For 18 tantalum-doped crystals, distance to the site's neighbours, substitution energy and density of states near the Fermi level were calculated with PBEsol in the unnamed code and are tabulated below.

| crystal | crystal structure | defect | mean distance to neighbours (Å) | substitution energy (eV) | DOS within 0.4 eV of the Fermi level (states/eV per atom) |
|---|---|---|---|---|---|
| HfTi2WO8 | Pm | Ta-doped, cell of 48 atoms | 1.9388 | 0.951 | 0.15 |
| Ba2Nb5O9 | P4/mmm | Ta-doped, cell of 32 atoms | 2.0711 | -0.006 | 0.21 |
| Ti3VAl2C2 | P3m1 | Ta-doped, cell of 32 atoms | 2.1246 | 0.275 | 0.44 |
| TiC | rock salt | Ta-doped, cell of 32 atoms | 2.1679 | -0.072 | 0.17 |
| Zr2Ti3N5 | R-3m | Ta-doped, cell of 40 atoms | 2.1911 | 1.381 | 0.37 |
| NbMoN2 | P-6m2 | Ta-doped, cell of 32 atoms | 2.1938 | 0.027 | 0.40 |
| WMo7N8 | Pmm2 | Ta-doped, cell of 32 atoms | 2.2055 | -1.194 | 0.38 |
| WMo3C4 | Imm2 | Ta-doped, cell of 32 atoms | 2.2170 | -0.122 | 0.24 |
| ZrVN2 | P-3m1 | Ta-doped, −4.5% biaxial strain in the (0001) plane, cell of 36 atoms | 2.2372 | 0.183 | 0.52 |
| VB2 | P6/mmm | Ta-doped, cell of 24 atoms | 2.3335 | 0.468 | 0.39 |
| WB2 | P6_3/mmc | Ta-doped, cell of 48 atoms | 2.3497 | -1.059 | 0.26 |
| Nb3S4 | P6_3/m | Ta-doped, cell of 28 atoms | 2.5957 | 0.293 | 0.40 |
| MoSi2 | I4/mmm | Ta-doped, cell of 27 atoms | 2.6254 | 0.451 | 0.19 |
| Ru | hcp | Ta-doped, cell of 36 atoms | 2.6967 | -0.589 | 0.81 |
| WMo2 | CdI2 type | Ta-doped, cell of 27 atoms | 2.7384 | -0.489 | 0.55 |
| ZrTe | WC type | Ta-doped, cell of 36 atoms | 2.8479 | 2.267 | 0.34 |
| Au5Sn | R32 | Ta-doped, cell of 24 atoms | 2.9046 | 0.410 | 0.35 |
| Zr6In2Co | P-62m | Ta-doped, cell of 27 atoms | 3.1419 | 0.929 | 1.09 |

The substitution energy and the density of states near the Fermi level show no clear relation in this table. The highest substitution energy belongs to Ta-doped ZrTe (2.267 eV), the lowest to Ta-doped WMo7N8 (-1.194 eV). Averaged over the 4 crystals that contain zirconium, the substitution energy is 1.190 eV. For the rest it is -0.047 eV. All defects are neutral. Their energies refer to atoms exchanged with the pure elements.